Computed degree of spin polarisation near the Fermi level, density of states near the Fermi level and net spin moment per atom of selected crystals that contain titanium

Listed here are 6 crystals that contain titanium with their degree of spin polarisation near the Fermi level, density of states near the Fermi level and net spin moment per atom. The values were calculated with revTPSS, using VASP. The column of mean atomic mass is fixed by the formula of each crystal and is not a computed result.

```
crystal           degree of spin polarisation (%)  DOS within 0.2 eV of the Fermi level (states/eV per atom)  mean atomic mass (u)  net moment per atom (μB)
TiNbCrN3 (P3m1)                                14                                                        0.4                    39                       0.4
LiTiTe2 (P-3m1)                                39                                                        0.4                    78                       0.2
TiCrCN (R3m)                                   42                                                        0.5                    31                       0.5
TiCo (CsCl type)                               65                                                        0.7                    53                       0.4
Ti3Al3Ru2 (Pmm2)                                3                                                        0.8                    53                       0.1
TiMo (P4/mmm)                                   6                                                        1.2                    72                       0.1
```

On the whole, the net spin moment per atom is larger where the degree of spin polarisation near the Fermi level is higher. One exception is LiTiTe2: its degree of spin polarisation near the Fermi level of 39 % is higher than the 14 % of TiNbCrN3, but its net spin moment per atom, 0.2 μB, is smaller than that of TiNbCrN3, 0.4 μB.